A table of band gaps for crystals that contain zirconium

Calculations with G0W0@PBEsol in VASP 6.6.1 supply the band gaps of 11 crystals that contain zirconium, which the following table sets side by side. A prior relaxation with LDA fixes the crystal structures used here. The mean atomic mass is simple arithmetic on the formula, not an output of the calculations.

| crystal | mean atomic mass (u) | band gap (eV) |
|---|---|---|
| ZrHf2TiS8 (P-42m) | 63 | 1.197 |
| Zr2HfTiO8 (P1) | 45 | 4.702 |
| ZrTiPb2O6 (P4mm) | 65 | 2.956 |
| ZrTiO4 (Pmmn) | 34 | 3.818 |
| ZrO2 (I4_1/amd) | 41 | 5.797 |
| ZrTiO4 (I-4m2) | 34 | 4.041 |
| ZrHf3O8 (P-4m2) | 63 | 6.192 |
| ZrGeO4 (Pmmn) | 38 | 2.654 |
| BaZrO3 (cubic perovskite) | 55 | 4.823 |
| ZrHfO4 (Pmmn) | 56 | 5.930 |
| ZrSiO4 (Pmmn) | 31 | 4.003 |

Between ZrHf2TiS8, at 1.197 eV, and ZrHf3O8, at 6.192 eV, lie the band gaps of all the other crystals. The mean atomic mass and the band gap show no clear relation in this table. On average, the band gap comes to 3.343 eV for the 5 crystals that contain titanium and to 4.900 eV for the rest.